# Films that contain nitrogen compared by work function and density of states near the Fermi level

Calculations with PBEsol in SIESTA provide the work function and density of states near the Fermi level of the 11 films that contain nitrogen shown in the table below. The geometries were not optimised in this step, having previously been relaxed with PBE.

```
crystal	crystal structure	film	work function (eV)	DOS within 0.2 eV of the Fermi level (states/eV per atom)
Hf5C2N3(100)	R-3m	11.1 Å	4.479	0.32
AlFe6AsN2(100)	I-42m	5.2 Å	4.182	0.99
Ti4Al2CN(10-10)	P-3m1	7.9 Å	3.440	0.73
Zr2AlN(10-10)	P6_3/mmc	11.3 Å	3.288	0.66
TiNbN2(11-20)	P3m1	9.6 Å	3.176	0.55
TiTaN(100)	Cmmm	7.0 Å	3.037	0.87
NbN(10-10)	NiAs type	5.2 Å	3.034	0.76
Ti6CN5(100)	C2/m	9.0 Å	2.924	0.41
Ti2N(001)	rutile	6.1 Å	2.649	0.99
HfTi2N3(110)	I4/mmm	4.4 Å	2.307	0.38
HfN(001)	rock salt	4.5 Å	2.206	0.45
```

The work function and the density of states near the Fermi level show no discernible correlation here. Of the crystals in the table, 3 contain aluminium. Their mean work function is 3.637 eV, while that of the remaining crystals is 2.977 eV. Within this set, the largest work function belongs to Hf5C2N3(100) (4.479 eV), while the smallest work function is found for HfN(001) (2.206 eV).